This table covers 11 crystals of four elements. Their Fermi velocity and maximum atomic spin moment were obtained from calculations with TPSS in VASP. The geometries used here come from an earlier relaxation with PBEsol. The mean atomic mass is given by the composition alone and requires no calculation of the crystal.

| crystal | structure | mean atomic mass (u) | mean Fermi velocity (×10⁵ m/s) | max. spin moment of an atom (μB) |
|---|---|---|---|---|
| VCuSeS | Pmm2 | 56.38 | 2.8 | 1.9 |
| MnNiPdPt | Pmmm | 103.78 | 3.7 | 3.6 |
| VCuTeSe | Pmm2 | 80.26 | 3.1 | 2.0 |
| FeCoNiPd | Pmmm | 69.97 | 4.4 | 2.9 |
| MnCoNiPt | Pmm2 | 91.91 | 2.9 | 3.3 |
| KTiPCl | R3m | 38.35 | 0.9 | 0.8 |
| TiVCN | P3m1 | 31.21 | 2.2 | 0.4 |
| MnFePdPt | Pmmm | 103.07 | 3.2 | 3.6 |
| CdCoIrSi | P4mm | 97.91 | 5.4 | 0.5 |
| VCuSeO | Pmm2 | 52.36 | 2.9 | 1.7 |
| FeCoNiPt | Pmmm | 92.14 | 4.3 | 2.9 |

Among the crystals listed, CdCoIrSi has the highest Fermi velocity, at 5.4 ×10⁵ m/s, and KTiPCl the lowest Fermi velocity, at 0.9 ×10⁵ m/s. Where the mean atomic mass is higher, the Fermi velocity is usually higher too. One departure from the trend concerns MnFePdPt and FeCoNiPd. The mean atomic mass is 103.07 u for MnFePdPt and 69.97 u for FeCoNiPd, while the Fermi velocity is 3.2 ×10⁵ m/s and 4.4 ×10⁵ m/s respectively, so the Fermi velocity of MnFePdPt is lower. The mean Fermi velocity is 4.2 ×10⁵ m/s for the 4 crystals that contain cobalt and 2.7 ×10⁵ m/s for all other crystals in the table.